Crystals that contain magnesium: formation energy and elastic constant C13

Calculated with PBE in VASP 6.6.1, the formation energy and elastic constant C13 of 9 crystals that contain magnesium are collected in the table below.

| crystal | formation energy (eV/atom) | C13 (GPa) |
|---|---|---|
| Mg2SnSe3 (P-3m1) | -0.9330 | 38 |
| Mg2ZnS3 (P3m1) | -1.2029 | 37 |
| Mg4ZnS5 (I4/m) | -1.2379 | 46 |
| MgAgSb (P4/nmm) | -0.1409 | 44 |
| Mg2ZnTe2S (P3m1) | -0.7536 | 27 |
| MgPb2Se3 (P-3m1) | -0.7550 | 38 |
| MgBe3O4 (P3m1) | -2.5829 | 89 |
| MgZnO2 (P3m1) | -2.0519 | 88 |
| MgZn2CdTe4 (P3m1) | -0.5440 | 23 |

- Where the formation energy is higher, the elastic constant C13 tends to be lower.
- Against the tendency, MgAgSb has a higher formation energy than Mg2ZnS3 (-0.1409 eV/atom against -1.2029 eV/atom) and still an elastic constant C13 that is higher, 44 GPa against 37 GPa.
- Of all entries, MgBe3O4 has the highest elastic constant C13, at 89 GPa, and MgZn2CdTe4 the lowest, at 23 GPa.